This table holds the density and mean nearest-neighbour distance of 9 crystals of space group P4/mmm. The numbers come from PET-MAD-S 1.6 calculations run in UPET. No calculation is needed for the mean atomic mass. The formula gives it.

```
crystal     density (g/cm³)  mean nearest-neighbour distance (Å)  mean atomic mass (u)
TiTaCN               10.181                               2.1803                 63.71
ZrHfN2               10.394                               2.2819                 74.43
CdGe3Te2S2            5.630                               2.8343                 81.20
W2MoO9                6.159                               1.8949                 50.64
YHfRu2               10.634                               2.8390                117.38
Al5AuW2               9.501                               2.7266                 87.44
Sr2TiNbO6             5.433                               2.1313                 41.20
YGaN2                 6.174                               2.3173                 46.66
ZrNbN2                7.662                               2.2564                 53.04
```

- Of all crystals in the table, YHfRu2 has the largest mean nearest-neighbour distance (2.8390 Å). W2MoO9 has the smallest mean nearest-neighbour distance (1.8949 Å).
- Compare the mean atomic mass and mean nearest-neighbour distance columns. Mostly, where the mean atomic mass is higher, the mean nearest-neighbour distance is larger too.
- The trend is not strict. For TiTaCN the mean atomic mass is 63.71 u, for YGaN2 it is 46.66 u. So TiTaCN has the higher mean atomic mass. But the mean nearest-neighbour distance of TiTaCN (2.1803 Å) is smaller than that of YGaN2 (2.3173 Å).

Some of these crystals are known only on paper. These calculations do not tell us which ones can be made.